**Band gap, electron affinity and ionisation energy of films with (010) faces**

For each of 18 films with (010) faces, we calculated the band gap, electron affinity and ionisation energy with revTPSS, using VASP 6.6.1. The crystal structures used here had been relaxed beforehand with PBEsol.

\begin{tabular}{lrrrrr}
\hline
crystal & crystal structure & film & band gap (eV) & electron affinity (eV) & ionisation energy (eV) \\
\hline
ZrHfSe2O2(010) & – & 7 Å, Se at the surface & 0.20 & 4.26 & 4.46 \\
In3Sb2P(010) & Imm2 & 20.1 Å & 0.32 & 4.25 & 4.57 \\
Al4Ga3In2N9(010) & – & 14 Å, In at the surface & 0.33 & 4.14 & 4.46 \\
GaIn2As2P(010) & Cm & 6.2 Å & 0.40 & 4.64 & 5.04 \\
AlIn2N3(010) & Imm2 & 10.2 Å & 0.69 & 4.34 & 5.02 \\
Y2Sc2InN5(010) & Immm & 9.3 Å & 0.75 & 2.85 & 3.59 \\
Ga2InAsP2(010) & Imm2 & 8.0 Å & 0.84 & 4.11 & 4.95 \\
Ta2O5(010) & Pmmn & 19.5 Å & 1.01 & 4.59 & 5.59 \\
SnS(010) & Pnma & 8.0 Å & 1.15 & 3.97 & 5.13 \\
Ga3In2SbAs4(010) & Cm & 4.2 Å & 1.51 & 3.59 & 5.10 \\
Pb5SeS4(010) & Immm & 5.9 Å & 1.53 & 2.78 & 4.31 \\
Si2GeN4(010) & P2\_1/m & 6.0 Å & 1.85 & 4.36 & 6.20 \\
Al2GaN3(010) & – & 14 Å, Al at the surface & 2.37 & 3.22 & 5.59 \\
GaHO2(010) & Pnma & 4.5 Å & 3.01 & 5.44 & 8.46 \\
YTaO4(010) & P2\_1/c & 7.4 Å & 3.63 & 3.80 & 7.43 \\
ZrHfO4(010) & – & 7 Å, O at the surface & 3.66 & 2.11 & 5.78 \\
CsPbBr3(010) & Pnma & 6.8 Å & 3.68 & 2.21 & 5.90 \\
KCSN(010) & Pbcm & 9.9 Å & 4.43 & 1.56 & 5.99 \\
\hline
\end{tabular}

GaHO2(010) has the highest ionisation energy in the set, at 8.46 eV, while the lowest ionisation energy belongs to Y2Sc2InN5(010), at 3.59 eV. Sorting the table by ionisation energy shows the band gap mostly increasing along with it. Compare GaIn2As2P(010) and Pb5SeS4(010). The ionisation energy of GaIn2As2P(010) (5.04 eV) is higher than that of Pb5SeS4(010) (4.31 eV), but the band gap of GaIn2As2P(010) (0.40 eV) is smaller than that of Pb5SeS4(010) (1.53 eV).